**Crystals that contain germanium: density and elastic constant C11**

The entries in the table are the density and elastic constant C11 of 14 crystals that contain germanium, computed with MACE-MPA-0 in MACE 0.3.16.

```
crystal             density (g/cm³)  C11 (GPa)
Ge4Te3Se (P4/mmm)              6.01         93
NbGeSnC (P3m1)                 6.64         98
Si8Ge7C (F-43m)                3.81        101
BaPdSiGe2 (I4mm)               6.39        107
ZnGeAsP (P3m1)                 4.61        107
Si4Ge5Pb (R3m)                 4.82        115
Si5Ge2PbC4 (R3)                5.01        146
TiNiGe (P4/nmm)                7.00        189
NiPdGe (P-62m)                 9.52        212
BaSrGe2O6 (P4/mmm)             6.45        258
HfGeO4 (I-4m2)                 6.91        279
V6RuGe (Pm-3)                  7.52        317
Co3RuSi3Ge (R3)                7.65        351
MoSiGe (I4mm)                  7.52        382
```

On the whole, the elastic constant C11 is higher where the density is higher. The trend does not hold for NbGeSnC and Si4Ge5Pb. With 6.64 g/cm³, NbGeSnC has the higher density (against 4.82 g/cm³ for Si4Ge5Pb), but its elastic constant C11 is lower: 98 GPa against 115 GPa. A further exception is found for Ge4Te3Se and ZnGeAsP. The density of Ge4Te3Se is higher (6.01 g/cm³ against 4.61 g/cm³), yet its elastic constant C11 is lower (93 GPa against 107 GPa).